This table holds minimum direct gap and effective electron mass for 7 crystals that contain sulfur. The values come from RPBE calculations run in VASP. The crystal structures had been relaxed with PBEsol before these calculations.

| crystal | minimum direct gap (eV) | electron mass (mₑ) |
|---|---|---|
| Hf4SeS7 (R3m) | 0.5 | 0.3 |
| Cs2PbS3 (Cmcm) | 0.7 | 0.9 |
| ZrS2 (Pca2_1) | 1.2 | 0.8 |
| SiSnS4 (C2) | 1.8 | 0.8 |
| Ca6SeSO4 (P-3m1) | 2.0 | 0.5 |
| BaB2S4 (Cc) | 2.8 | 1.2 |
| Na2SO4 (Fddd) | 5.4 | 0.5 |

No crystal here exceeds the effective electron mass of BaB2S4, which is 1.2 mₑ, and none falls below that of Hf4SeS7, which is 0.3 mₑ. We see no clear relation between the effective electron mass and the minimum direct gap here.